# Band gap and ionisation energy of films with (110) faces that contain nitrogen: calculated values

Please find below the band gap and ionisation energy of 11 films with (110) faces that contain nitrogen, which I calculated with PBE in Quantum ESPRESSO.

```
crystal          crystal structure                     film  band gap (eV)  ionisation energy (eV)
Ge2N2O(110)                   Imm2                   11.8 Å           1.69                   6.832
MgHfN2(110)                  I-42d                    5.1 Å           1.14                   3.858
Ga3B2N5(110)                     –    8 Å, B at the surface           1.01                   6.041
Sc4InN5(110)                I4/mmm                    9.1 Å           0.91                   3.847
Li2Zn3InN3(110)                  –  10 Å, In at the surface           0.87                   4.113
Ca3BN3(110)                 P4/mmm                   12.6 Å           0.74                   2.765
Sc3In2N5(110)               I4/mmm                    6.9 Å           0.67                   4.118
YSc2InN4(110)                    –  10 Å, In at the surface           0.40                   4.202
B7P5N2(110)                      –   11 Å, N at the surface           0.40                   4.988
YSc2GaN4(110)                    –  10 Å, Ga at the surface           0.26                   4.735
ScN(110)                 rock salt                   12.8 Å           0.23                   3.338
```

The highest ionisation energy belongs to Ge2N2O(110) (6.832 eV), and the lowest ionisation energy to Ca3BN3(110) (2.765 eV). As far as this table shows, the band gap gives no clear indication of the ionisation energy.